# Phosphorus-doped crystals: distance to the site's neighbours and substitution energy

The distance to the site's neighbours and substitution energy given here for 9 phosphorus-doped crystals are results of PET-OMat-S calculations carried out with UPET.

| crystal | crystal structure | defect | mean distance to neighbours (Å) | substitution energy (eV) |
|---|---|---|---|---|
| WB2 | P6_3/mmc | P-doped, cell of 48 atoms | 2.011 | 1.6 |
| Si4GeC3 | Amm2 | P-doped, cell of 32 atoms | 2.177 | -1.5 |
| Si2GeC | P3m1 | P-doped, cell of 36 atoms | 2.267 | -0.9 |
| Si5Ge | C2/m | P-doped, cell of 24 atoms | 2.373 | 0.1 |
| SiGe | I-4m2 | P-doped, cell of 30 atoms | 2.404 | 0.1 |
| Ge2Sn | P3m1 | P-doped, cell of 24 atoms | 2.479 | 0.3 |
| ZrCuSiAs | P4/nmm | P-doped, cell of 32 atoms | 2.584 | -0.4 |
| Bi2Te3 | – | P-doped, sheet, cell of 35 atoms | 3.015 | 1.2 |
| Sr2As | I4/mmm | P-doped, cell of 30 atoms | 3.366 | 0.2 |

P-doped Sr2As has the largest distance to the site's neighbours of the table, 3.366 Å, and P-doped WB2 the smallest, 2.011 Å. The distance to the site's neighbours and the substitution energy do not appear to be related in any clear way here. A mean distance to the site's neighbours of 2.340 Å is found for the 5 crystals that contain germanium, compared with 2.744 Å for the rest.